### The surface energy and work function of films with (100) faces that contain tin

In the table below are the surface energy and work function of 11 films with (100) faces that contain tin. These values were not taken from elsewhere but calculated by us with PBEsol in Quantum ESPRESSO.

```
crystal         crystal structure    film  surface energy (J/m²)  work function (eV)
LaSn2(100)                   Cmmm   4.5 Å                   0.95                 3.3
SrSnP(100)                 P4/nmm  10.8 Å                   0.75                 3.6
Li2Sn5(100)                P4/mbm  10.2 Å                   0.56                 3.9
Sn4Pb(100)                  I-4m2   4.7 Å                   0.43                 4.1
AgAuSn(100)                  I4mm   3.7 Å                   0.80                 4.2
InAu2Sn(100)               Pmn2_1   4.0 Å                   0.67                 4.3
Ag3Sn(100)                   Pmmn   4.8 Å                   0.79                 4.4
CuAuSn(100)                I4/mmm   8.1 Å                   0.96                 4.5
Mn2FeSn(100)                 Ama2   6.3 Å                   1.82                 4.5
CuAu3Sn4(100)                C2/m   5.4 Å                   1.01                 4.6
Si2GeSnC2(100)               Imm2   6.2 Å                   1.70                 4.7
```

Of all the entries, Mn2FeSn(100) shows the highest surface energy, namely 1.82 J/m², and Sn4Pb(100) the lowest, namely 0.43 J/m². As the surface energy becomes higher, the work function generally becomes larger as well, though a few crystals may depart from this pattern.

This tendency does not hold everywhere. LaSn2(100) has a higher surface energy than InAu2Sn(100) (0.95 J/m² against 0.67 J/m²), yet its work function of 3.3 eV is smaller than the 4.3 eV of InAu2Sn(100). Although the surface energy of LaSn2(100) (0.95 J/m²) is very close to that of CuAuSn(100) (0.96 J/m²), the two differ clearly in work function, with 3.3 eV against 4.5 eV.